**Calculated density of states near the Fermi level, degree of spin polarisation near the Fermi level and maximum atomic spin moment for crystals that contain silicon**

This table collects calculated density of states near the Fermi level, degree of spin polarisation near the Fermi level and maximum atomic spin moment for 6 crystals that contain silicon. The calculations used vdW-DF2 and were carried out in SIESTA 5.4.2. The calculations use geometries relaxed earlier with PBEsol.

| crystal | structure | DOS within 0.2 eV of the Fermi level (states/eV per atom) | degree of spin polarisation (%) | max. spin moment of an atom (μB) |
|---|---|---|---|---|
| Co2SiGe | P4/mmm | 0.76 | 52 | 0.7 |
| VSi3C4 | P3m1 | 0.24 | 16 | 0.7 |
| Ru3Si | Fm-3m | 1.31 | 7 | 1.0 |
| NbCrSiC | R3m | 0.79 | 0 | 1.2 |
| Fe3Si | Fm-3m | 0.68 | 14 | 2.5 |
| MnCo2Si | Heusler | 0.29 | 100 | 3.0 |

- The density of states near the Fermi level mostly decreases as the degree of spin polarisation near the Fermi level increases, with some exceptions.
- Compare Co2SiGe and VSi3C4: the degree of spin polarisation near the Fermi level is 52 % for Co2SiGe and 16 % for VSi3C4, so Co2SiGe has the higher degree of spin polarisation near the Fermi level. Its density of states near the Fermi level is nevertheless higher, at 0.76 states/eV per atom against 0.24 states/eV per atom.
- The largest and smallest values of degree of spin polarisation near the Fermi level are found for MnCo2Si (100 %) and NbCrSiC (0 %) respectively.